Below are the volume per atom and density for 11 elemental crystals. All values are my own calculations, done with revPBE in VASP 6.6.1.

```
crystal  structure  volume per atom (Å³)  density (g/cm³)
Ru             fcc                  14.0             12.0
Al           Pm-3m                  20.4              2.2
Mg             fcc                  23.6              1.7
Mg        P6_3/mmc                  23.6              1.7
Hg             bcc                  27.5             12.1
Au         diamond                  30.2             10.8
La             bcc                  39.4              5.9
Na        P6_3/mmc                  39.4              1.0
Na          P6/mmm                  39.8              1.0
Pb         diamond                  45.4              7.6
Ba             fcc                  69.0              3.3
```

- Of all entries, Ba comes out with the largest volume per atom (69.0 Å³). The smallest volume per atom is that of Ru, at 14.0 Å³.
- In this set, knowing the density of a crystal tells me little about its volume per atom.
- For the density I divide the mean atomic mass (in u) by the volume per atom (in Å³) and multiply by 1.6605, which gives g/cm³.